The table lists 9 crystals that contain zinc with their volume per atom, density and band gap. All values were calculated with PBEsol+D3(BJ)+U in VASP.

```
crystal     structure  volume per atom (Å³)  density (g/cm³)  band gap (eV)
ZnCu2GeTe4      I-42m                 25.49              6.3           0.00
ZnCu2GeSe4      I-42m                 20.48              5.9           0.35
ZnSnAs2         I-42d                 24.00              5.8           0.26
ZnCdSn2As4        I-4                 25.55              5.8           0.00
ZnCdSeS          P3m1                 22.25              5.4           0.76
ZnCdTe2         P-4m2                 29.69              6.1           1.09
ZnCdTeSe         Pmm2                 26.62              6.0           0.76
Zn2TeS          P-4m2                 22.19              5.4           1.11
ZnCu2GeS4       I-42m                 17.40              4.7           1.17
```

Crystals with a larger volume per atom mostly have a higher density as well. There are exceptions. Among the departures from this tendency is ZnCdSeS. Its volume per atom of 22.25 Å³ exceeds the 20.48 Å³ of ZnCu2GeSe4, whereas its density (5.4 g/cm³) is lower than the 5.9 g/cm³ found for ZnCu2GeSe4. A further case does not fit either. For ZnCdTeSe the volume per atom is 26.62 Å³, and for ZnCu2GeTe4 it is 25.49 Å³. The volume per atom of ZnCdTeSe is therefore larger. Its density, however, is lower: 6.0 g/cm³ for ZnCdTeSe and 6.3 g/cm³ for ZnCu2GeTe4. To get the density, divide the mean atomic mass by the volume per atom. If the mass is in u and the volume in Å³, the factor 1.6605 converts the result to g/cm³. In the series ZnCu2GeS4 17.40 Å³, ZnCu2GeSe4 20.48 Å³, ZnCu2GeTe4 25.49 Å³, one element moves down its group. The volume per atom rises at each step.